We look at 15 films with (110) faces that contain silicon in this table. The columns hold the mean nearest-neighbour distance and surface energy. Every value was calculated with VASP 6.6.1 using PBE.

```
crystal,crystal structure,film,mean nearest-neighbour distance (Å),surface energy (J/m²)
SiO2(110),I-4,12.5 Å,1.61,1.59
SiGeO4(110),C222_1,10.2 Å,1.67,1.06
LiSi2N3(110),Cmc2_1,4.6 Å,1.73,1.62
HfSiO4(110),I4_1/amd,4.7 Å,1.74,1.20
SiSe2(110),I-42d,8.0 Å,2.23,0.45
CoNiSi2(110),Pmc2_1,11.0 Å,2.25,1.74
ZnSiP2(110),I-42d,13.4 Å,2.27,0.81
NiPtSi2(110),Pmc2_1,9.0 Å,2.32,1.29
NiPdSi(110),half-Heusler,5.9 Å,2.35,1.21
W2MoSi6(110),Fmmm,5.9 Å,2.43,2.38
WMoSi4(110),Cmme,5.9 Å,2.43,2.39
TiVSi4(110),F222,8.1 Å,2.47,2.32
TiSi(110),rock salt,9.0 Å,2.51,1.93
HfPtSi(110),half-Heusler,6.5 Å,2.55,2.06
WSi2(110),I4/mmm,11.4 Å,2.55,2.28
```

A rough rule holds in this set. A larger mean nearest-neighbour distance tends to come with a higher surface energy. Treat it as a tendency only. Here is a case that breaks the rule. ZnSiP2(110) has a mean nearest-neighbour distance of 2.27 Å, SiO2(110) one of 1.61 Å. So the mean nearest-neighbour distance is larger for ZnSiP2(110). Its surface energy is 0.81 J/m², though, and that is lower than 1.59 J/m² for SiO2(110). Compare two groups. Group one: the 3 crystals that contain tungsten, with a mean surface energy of 2.35 J/m². Group two: the rest, with 1.44 J/m².